# The mean nearest-neighbour distance and band gap of crystals of space group Cm

In the table that follows, 8 crystals of space group Cm are listed together with their mean nearest-neighbour distance and band gap, as calculated with GFN1-xTB in tblite 0.8.0.

```
crystal,mean nearest-neighbour distance (Å),band gap (eV)
Si7SnC8,1.930,2.2
B4AsN3,1.637,2.2
Si6GeSnC8,1.931,1.8
W3MoSe3S5,2.446,1.3
GaB5P6,2.023,0.6
HfTi3Se8,2.446,0.2
Ge7Sn,2.498,0.0
Si3Ge2SnC2,2.081,0.0
```

In general, a larger band gap is accompanied by a smaller mean nearest-neighbour distance, although the relation is not strict. The tendency does not hold for W3MoSe3S5 and Si3Ge2SnC2. Here W3MoSe3S5 has the larger band gap (1.3 eV, against 0.0 eV for Si3Ge2SnC2), but its mean nearest-neighbour distance, 2.446 Å, is larger than the 2.081 Å found for Si3Ge2SnC2.